Crystals of space group Cmmm that contain oxygen: calculated density of states near the Fermi level and lattice parameter a

Below we give the density of states near the Fermi level and lattice parameter a for 7 crystals of space group Cmmm that contain oxygen, as calculated with vdW-DF-C09 in SIESTA 5.4.2. The mean atomic mass does not come from the calculations but follows directly from the formula.

| crystal | DOS within 0.2 eV of the Fermi level (states/eV per atom) | mean atomic mass (u) | a (Å) |
|---|---|---|---|
| RuSO | 0.64 | 49.71 | 6.2630 |
| TiNbO4 | 0.55 | 34.13 | 6.6285 |
| WSO | 0.40 | 77.30 | 6.8800 |
| IrSO | 0.56 | 80.09 | 6.3165 |
| TiWO4 | 0.59 | 49.28 | 6.6285 |
| TaSO | 0.49 | 76.34 | 6.6949 |
| NbSO | 0.53 | 46.99 | 6.7141 |

WSO has the largest lattice parameter a in the table (6.8800 Å), and RuSO has the smallest lattice parameter a (6.2630 Å). A higher density of states near the Fermi level mostly goes with a smaller lattice parameter a in this set. TiWO4 and IrSO illustrate a departure: the density of states near the Fermi level is 0.59 states/eV per atom for TiWO4 and 0.56 states/eV per atom for IrSO, but the lattice parameter a of TiWO4 (6.6285 Å) is larger than that of IrSO (6.3165 Å).